**Computed Fermi velocities for crystals of space group P3m1**

The table lists the Fermi velocities of 9 crystals of space group P3m1, calculated with WC in FLEUR. The structures used here had been relaxed with PBEsol in a previous step. The mean atomic mass is not a calculated result but follows directly from the formula.

| crystal | mean Fermi velocity (×10⁵ m/s) | mean atomic mass (u) |
|---|---|---|
| InAgAu2 | 10.31 | 154 |
| FeCoNi | 2.41 | 58 |
| Hg2AsCl | 6.72 | 128 |
| Al2CuAg | 8.60 | 56 |
| NbAlMo | 4.09 | 72 |
| InAu2Sn | 10.02 | 157 |
| MnFe2Co | 2.80 | 56 |
| Cu2AuSn | 9.24 | 111 |
| NiCu | 2.52 | 61 |

As a tendency, the mean atomic mass is higher for the crystals with a higher Fermi velocity. Al2CuAg and NiCu run against this tendency. The Fermi velocity is 8.60 ×10⁵ m/s for Al2CuAg and 2.52 ×10⁵ m/s for NiCu, but the mean atomic mass of Al2CuAg, 56 u, is lower than that of NiCu, 61 u. Crystals that contain gold, 3 in this table, reach a mean Fermi velocity of 9.86 ×10⁵ m/s. The remaining crystals have a mean of 4.52 ×10⁵ m/s.